Notes on work function and mean nearest-neighbour distance of films that contain arsenic

For 19 films that contain arsenic I calculated the work function and mean nearest-neighbour distance with PBEsol, using the unnamed plane-wave code. The results are in the table.

```
crystal            crystal structure                     film  work function (eV)  mean nearest-neighbour distance (Å)
La2Co2SiAs(100)                    –   8 Å, As at the surface                2.83                               2.4472
Ba2PdPtAs2(11-20)                  –   9 Å, Pt at the surface                3.40                               2.6949
CaFe2As2(100)                 I4/mmm                    5.9 Å                3.86                               2.4110
CeGaNi2As(100)                  I4mm                    6.1 Å                3.91                               2.4270
BaCo2As2(101)                 I4/mmm                   11.0 Å                4.09                               2.4449
Hf4BiAsP2(11-20)               P-6m2                    7.5 Å                4.12                               2.5573
Fe2BiAs3(100)                      –  10 Å, Bi at the surface                4.15                               2.3614
BaCu2As2(100)                 I4/mmm                    8.4 Å                4.16                               2.5560
GaIn2AsN2(010)                  Imm2                    7.5 Å                4.23                               2.1240
HfTiGa2As2(100)                   C2                    8.9 Å                4.29                               2.6319
TiAs(11-20)                 P6_3/mmc                    5.4 Å                4.35                               2.4401
Nb2As3P(010)                       –   8 Å, As at the surface                4.53                               2.5234
NbSiAs(100)                   P4/nmm                    7.0 Å                4.54                               2.5569
NbMoAs2(10-10)                 P-3m1                   11.5 Å                4.62                               2.5073
Mn4AsP3(100)                       –  10 Å, As at the surface                4.71                               2.2791
W2Ge3As(101)                       –  12 Å, As at the surface                4.77                               2.6356
Ni2AsP(010)                     C2/m                    3.5 Å                4.81                               2.1901
NiRhAs(100)                   P4/nmm                   12.4 Å                4.93                               2.3455
PdAsSe(110)                        –   9 Å, Se at the surface                5.08                               2.4216
```

There is no clear tendency linking work function and mean nearest-neighbour distance among these entries. The work function ranges from 2.83 eV for La2Co2SiAs(100) to 5.08 eV for PdAsSe(110). Similar work function does not mean similar mean nearest-neighbour distance here: GaIn2AsN2(010) (4.23 eV, 2.1240 Å) and HfTiGa2As2(100) (4.29 eV, 2.6319 Å).